# Sheets that contain antimony and their mean nearest-neighbour distance and minimum direct gap

Let's start with the table. It has 19 sheets that contain antimony, and the mean nearest-neighbour distance and minimum direct gap for each come from calculations with PBE+D3(BJ) in the unnamed code.

```json
[
  {"crystal": "Bi3SbTe6", "form": "3 layers", "mean nearest-neighbour distance (Å)": 3.063, "minimum direct gap (eV)": 0.406},
  {"crystal": "Bi3SbTe3Se3", "form": "single layer", "mean nearest-neighbour distance (Å)": 2.922, "minimum direct gap (eV)": 1.182},
  {"crystal": "Bi3SbTe5Se", "form": "single layer", "mean nearest-neighbour distance (Å)": 2.995, "minimum direct gap (eV)": 1.149},
  {"crystal": "Sb4Se3S3", "form": "3 layers", "mean nearest-neighbour distance (Å)": 2.724, "minimum direct gap (eV)": 0.267},
  {"crystal": "BiSb3Te3Se3", "form": "2 layers", "mean nearest-neighbour distance (Å)": 2.931, "minimum direct gap (eV)": 0.421},
  {"crystal": "InBi4SbTe9", "form": "single layer", "mean nearest-neighbour distance (Å)": 3.032, "minimum direct gap (eV)": 0.892},
  {"crystal": "Sb4Te3Se3", "form": "3 layers", "mean nearest-neighbour distance (Å)": 2.879, "minimum direct gap (eV)": 0.235},
  {"crystal": "Bi3Sb3Te5Se4", "form": "single layer", "mean nearest-neighbour distance (Å)": 2.955, "minimum direct gap (eV)": 1.014},
  {"crystal": "Sb4Te3S3", "form": "2 layers", "mean nearest-neighbour distance (Å)": 2.766, "minimum direct gap (eV)": 0.333},
  {"crystal": "Bi2Sb2Te5Se", "form": "3 layers", "mean nearest-neighbour distance (Å)": 3.030, "minimum direct gap (eV)": 0.319},
  {"crystal": "BiSbN2F2", "form": "2 layers", "mean nearest-neighbour distance (Å)": 2.096, "minimum direct gap (eV)": 2.012},
  {"crystal": "Bi5SbTe8Se", "form": "2 layers", "mean nearest-neighbour distance (Å)": 3.057, "minimum direct gap (eV)": 0.556},
  {"crystal": "Sb2S3", "form": "3 layers", "mean nearest-neighbour distance (Å)": 2.533, "minimum direct gap (eV)": 1.310},
  {"crystal": "BiSb5Te9", "form": "single layer", "mean nearest-neighbour distance (Å)": 3.022, "minimum direct gap (eV)": 0.950},
  {"crystal": "BiSb3Te5S", "form": "2 layers", "mean nearest-neighbour distance (Å)": 2.812, "minimum direct gap (eV)": 0.444},
  {"crystal": "Bi4Sb2Te9", "form": "2 layers", "mean nearest-neighbour distance (Å)": 3.058, "minimum direct gap (eV)": 0.530},
  {"crystal": "Sb4Te2SeS3", "form": "single layer", "mean nearest-neighbour distance (Å)": 2.779, "minimum direct gap (eV)": 1.018},
  {"crystal": "BiSbSe3", "form": "turned 180°, Se over Bi", "mean nearest-neighbour distance (Å)": 2.861, "minimum direct gap (eV)": 0.482},
  {"crystal": "Bi2Sb2Te3Se3", "form": "3 layers", "mean nearest-neighbour distance (Å)": 2.920, "minimum direct gap (eV)": 0.279}
]
```

Among these crystals, BiSbN2F2 has the largest minimum direct gap, 2.012 eV, while Sb4Te3Se3 has the smallest, 0.235 eV. For minimum direct gap and mean nearest-neighbour distance, there's no clear pattern across the table.